Mean nearest-neighbour distance, formation energy and density of crystals of four elements

Using Quantum ESPRESSO 7.5 and PBEsol, the mean nearest-neighbour distance, formation energy and density were calculated for 7 crystals of four elements, as listed in the table below. Not every crystal here has necessarily been made. Calculations like these cannot tell which ones can be, and some exist only on paper.

```
crystal     structure  mean nearest-neighbour distance (Å)  formation energy (eV/atom)  density (g/cm³)
NaAgB2H8         P3m1                               1.3727                       −0.10            1.995
AlB3Sb2N2         R3m                               1.9066                        0.21            5.252
Zr2HfPb3O9         Pm                               2.0945                       −2.58            8.685
ZrNbCN           P4mm                               2.2133                       −1.19            7.592
AlGaSbP            Cm                               2.4434                       −0.24            4.282
AlCoNiPt         P4mm                               2.4706                       −0.31           11.615
Al4CoNi2Ru       Pmmm                               2.4898                       −0.65            6.657
```

AlCoNiPt has the highest density in the table, at 11.615 g/cm³, and NaAgB2H8 the lowest, at 1.995 g/cm³. The formation energy mostly falls as the density rises. AlCoNiPt does not fit this tendency. Its density is higher than that of ZrNbCN (11.615 g/cm³ against 7.592 g/cm³), yet its formation energy is higher (−0.31 eV/atom against −1.19 eV/atom).